Computed maximum shift of a host atom, outward shift of the neighbours and defect formation energy for point defects in crystals that contain palladium

For 6 point defects in crystals that contain palladium, the following table gives the maximum shift of a host atom, outward shift of the neighbours and defect formation energy as calculated with PET-MAD-S 1.6 in UPET.

```
crystal   crystal structure                                                defect  max. shift of a host atom (Å)  mean outward shift of neighbours (Å)  defect formation energy (eV)
BaPd2As2             P4/mmm                          Ba vacancy, cell of 29 atoms                            0.1                                   0.0                         4.173
Pd6Si2Ge                 P3            Si vacancy (site 1 of 2), cell of 26 atoms                            0.3                                   0.1                         2.201
Pd4Pt                  R-3m  Pd vacancy (next to 9 Pd and 3 Pt), cell of 34 atoms                            0.1                                   0.0                         1.262
PdPt3Si4                 Pm            Si vacancy (site 2 of 4), cell of 31 atoms                            0.2                                   0.0                         0.862
PdTe                 P4_2/m     Te-on-Pd antisite (site 2 of 3), cell of 32 atoms                            0.3                                   0.3                         0.640
SrPd2           cubic Laves                          Sr vacancy, cell of 23 atoms                            0.5                                  −0.1                        −0.120
```

A higher defect formation energy mostly goes with a smaller maximum shift of a host atom in this table, although the trend is not strict. The Si vacancy in Pd6Si2Ge goes against this: its defect formation energy is higher than that of the Si vacancy in PdPt3Si4 (2.201 eV against 0.862 eV), yet its maximum shift of a host atom is larger (0.3 Å against 0.2 Å). Of all the crystals in the table, the Ba vacancy in BaPd2As2 has the highest defect formation energy at 4.173 eV, while the Sr vacancy in SrPd2 has the lowest defect formation energy at −0.120 eV. The defects are neutral, and their energies are given for atoms exchanged with the pure elements.